We run LDA calculations in SIESTA 5.4.2 on 8 crystals that contain magnesium and collect their minimum direct gap and effective hole mass in the table below. The structures we start from come out of an earlier relaxation with HSE06, not with the method used here.

\begin{tabular}{lrr}
\hline
crystal & minimum direct gap (eV) & hole mass (mₑ) \\
\hline
MgSnSbP (I2\_12\_12\_1) & 0.4 & 0.13 \\
Mg3Hg2Se5 (I-4m2) & 0.6 & 0.28 \\
MgSnAsP (I2\_12\_12\_1) & 0.8 & 0.19 \\
KMg4As2P (P4/mmm) & 1.5 & 0.63 \\
MgZnSe2 (R3m) & 1.6 & 0.33 \\
MgWN2 (P6\_3/mmc) & 1.7 & 0.35 \\
MgAlNO (Pmc2\_1) & 3.3 & 1.39 \\
MgCN2 (R-3m) & 4.5 & 1.23 \\
\hline
\end{tabular}

The table shows a clear tendency. Crystals whose effective hole mass is larger mostly have a minimum direct gap that is larger too. Not every pair follows it. Mg3Hg2Se5 has an effective hole mass of 0.28 mₑ and MgSnAsP one of 0.19 mₑ, but the minimum direct gap of Mg3Hg2Se5 is 0.6 eV, which is smaller than the 0.8 eV of MgSnAsP. A calculation like this does not settle whether all these crystals can be made. Some of them exist only on paper.